The table lists the bulk modulus, elastic constant C11 and Young's modulus of 8 elemental crystals. All values were calculated with Tersoff in LAMMPS 22 Jul 2025.

| crystal | bulk modulus (GPa) | C11 (GPa) | Young's modulus (GPa) |
|---|---|---|---|
| C (diamond) | 446 | 1088 | 1201.9 |
| C (R-3) | 419 | 807 | 813.0 |
| Ge (P6_3/mmc) | 76 | 157 | 138.8 |
| Ge (diamond) | 76 | 138 | 138.5 |
| Si (R-3) | 91 | 156 | 104.9 |
| Ge (I4/mmm) | 68 | 128 | 104.8 |
| Si (I4/mmm) | 89 | 141 | 102.3 |
| Ge (P4_32_12) | 33 | 88 | 54.1 |

Of all entries, C (diamond) shows the highest bulk modulus (446 GPa). The lowest bulk modulus belongs to Ge (P4_32_12) (33 GPa). The elastic constant C11 and the bulk modulus tend to rise together. Some crystals do not follow this. Ge (P6_3/mmc) has a higher elastic constant C11 than Si (I4/mmm), at 157 GPa against 141 GPa. Yet its bulk modulus is lower, at 76 GPa against 89 GPa. The 4 crystals that contain germanium have a mean bulk modulus of 63 GPa. The others have a mean of 261 GPa.